For each of 10 crystals that contain copper, the effective electron mass, mean nearest-neighbour distance and formation energy were calculated with r2SCAN+SOC using the unnamed plane-wave code and are given in the table below.

| crystal | electron mass (mₑ) | mean nearest-neighbour distance (Å) | formation energy (eV/atom) |
|---|---|---|---|
| BeCu2SiSeS3 (Cm) | 0.42 | 2.194 | -0.65 |
| AlCu2BSe4 (I-4) | 0.16 | 2.208 | -0.45 |
| GaCu2BSe4 (I-4) | 0.13 | 2.211 | -0.37 |
| ZnCu2SiSeS3 (Cm) | 0.21 | 2.228 | -0.64 |
| InCu2BSe4 (I-4) | 0.11 | 2.240 | -0.34 |
| CaCu2SiSeS3 (Cm) | 0.38 | 2.264 | -0.97 |
| MgCu2SiSe4 (I-42m) | 0.16 | 2.366 | -0.64 |
| MgCuAgSiSe4 (I-4) | 0.16 | 2.393 | -0.62 |
| HfZnCu2Se4 (I-4) | 0.55 | 2.444 | -0.75 |
| ScCuSe2 (I-42d) | 1.09 | 2.474 | -1.14 |

Crystals with a higher formation energy mostly have a smaller effective electron mass. One exception is BeCu2SiSeS3 against CaCu2SiSeS3: BeCu2SiSeS3 has the higher formation energy (-0.65 eV/atom against -0.97 eV/atom), yet its effective electron mass is larger (0.42 mₑ against 0.38 mₑ). ScCuSe2 has the largest effective electron mass in the table, 1.09 mₑ, and InCu2BSe4 the smallest, 0.11 mₑ. The effective electron mass decreases steadily down the group in the series AlCu2BSe4 0.16 mₑ, GaCu2BSe4 0.13 mₑ, InCu2BSe4 0.11 mₑ.